The table below gives the band gap and effective electron mass of 14 crystals that contain oxygen, as calculated with PBEsol in SIESTA. Structural relaxation had been carried out beforehand with LDA. The mean atomic mass in the table was not calculated but follows from the formula of each crystal.

```
crystal,band gap (eV),mean atomic mass (u),electron mass (mₑ)
LaY2ScSi4O14 (C2),4.688,31.73,2.3
YTaSi2O8 (I-4m2),3.440,37.83,1.7
ScZnInO4 (R3m),1.986,41.31,0.3
LuTaSi2O8 (I-4m2),3.521,45.01,1.7
ZrHfTiO6 (P3m1),1.964,45.95,1.5
Zn3CdO4 (C2/m),0.590,46.57,0.2
Zn3SnO4 (C2/m),0.772,47.36,0.5
ScIn3O6 (R3),2.255,48.54,0.3
Hf2SiGeO8 (I-4),4.491,48.81,1.2
HfGeSn2O8 (Cmm2),1.842,51.38,0.3
YScTa2O8 (P2),4.012,51.98,2.6
CaMgPt3O8 (R3m),1.402,59.82,1.1
Lu2GaInO6 (P-3m1),1.218,63.05,0.2
LaLu2YO6 (P-3m1),3.166,67.38,0.4
```

A tendency can be seen for the effective electron mass to be larger where the band gap is larger. This does not hold for ScIn3O6 and CaMgPt3O8. The band gap of ScIn3O6 is larger (2.255 eV against 1.402 eV), but its effective electron mass is smaller, at 0.3 mₑ against 1.1 mₑ.

For the 4 crystals that contain silicon, the mean band gap is 4.035 eV. For the remaining ones, it is 1.921 eV. The band gap is largest for LaY2ScSi4O14 (4.688 eV) and smallest for Zn3CdO4 (0.590 eV). Although their band gaps are nearly the same, 1.986 eV for ScZnInO4 and 1.964 eV for ZrHfTiO6, the two differ clearly in effective electron mass: 0.3 mₑ for ScZnInO4, 1.5 mₑ for ZrHfTiO6.